The density and mean nearest-neighbour distance of the 17 crystals of space group I-42m in the following table are calculated values, obtained with PET-OMat-S as implemented in UPET 0.3.1. Unlike the other columns, the mean atomic mass is derived from the formula rather than calculated. It should be kept in mind that calculations like these leave open whether all of the crystals can be made, as some exist only on paper.

\begin{tabular}{lrrr}
\hline
crystal & density (g/cm³) & mean nearest-neighbour distance (Å) & mean atomic mass (u) \\
\hline
Ga4SbAs3 & 5.133 & 2.518 & 78.18 \\
ZnIn2Te4 & 5.393 & 2.742 & 115.06 \\
Li2GePbS4 & 4.100 & 2.396 & 52.74 \\
Na3VO4 & 2.465 & 1.968 & 22.99 \\
Zn3BeO4 & 5.189 & 1.802 & 33.64 \\
AlGa2InP4 & 3.797 & 2.406 & 50.64 \\
Pd4PtRuSi6 & 7.655 & 2.461 & 74.20 \\
Al4CSN2 & 2.905 & 1.987 & 22.50 \\
Mn2Fe2Ni7Pt5 & 12.966 & 2.585 & 100.49 \\
MgZnCd2Te4 & 5.023 & 2.751 & 103.11 \\
NaGa2CuTe4 & 4.840 & 2.680 & 92.05 \\
Zn2GaCuS4 & 4.147 & 2.326 & 49.03 \\
MgGePb2N4 & 7.349 & 2.055 & 70.92 \\
In2CuAgSe4 & 5.498 & 2.520 & 89.62 \\
CdAg2I4 & 4.891 & 2.853 & 119.39 \\
CdCu2SiS4 & 4.215 & 2.252 & 49.48 \\
ZnGa2Se4 & 4.956 & 2.467 & 74.39 \\
\hline
\end{tabular}

At one end of the range stands CdAg2I4, whose mean nearest-neighbour distance of 2.853 Å is the largest in the table, and at the other end Zn3BeO4, with 1.802 Å. In general, a larger mean nearest-neighbour distance goes along with a higher mean atomic mass in this set. AlGa2InP4 and MgGePb2N4 go against this: AlGa2InP4 has the larger mean nearest-neighbour distance of the two (2.406 Å against 2.055 Å), yet its mean atomic mass is lower (50.64 u against 70.92 u).